# Calculated lattice parameter b, Young's modulus and lattice parameter c for crystals of space group C2/c that contain nitrogen

The table below lists the lattice parameter b, Young's modulus and lattice parameter c of 7 crystals of space group C2/c that contain nitrogen, all calculated with PET-MAD-S 1.6 in UPET.

| crystal | b (Å) | Young's modulus (GPa) | c (Å) |
|---|---|---|---|
| HfTi2CN2 | 9.32 | 390 | 5.357 |
| ScInN2 | 6.45 | 295 | 5.601 |
| Lu3InN4 | 6.66 | 299 | 5.769 |
| YScAlN3 | 9.63 | 312 | 5.557 |
| CsReN2F2 | 8.11 | 31 | 6.738 |
| ScAlGaN3 | 9.14 | 384 | 5.188 |
| Hf3NbN4 | 6.44 | 326 | 5.485 |

There is a general tendency here: where the Young's modulus is higher, the lattice parameter c is usually smaller. This does not hold for HfTi2CN2 and ScAlGaN3. The Young's modulus of HfTi2CN2 is higher (390 GPa against 384 GPa), but its lattice parameter c of 5.357 Å is larger than the 5.188 Å of ScAlGaN3. HfTi2CN2 has the highest Young's modulus in the table, at 390 GPa, while CsReN2F2 has the lowest Young's modulus, at 31 GPa.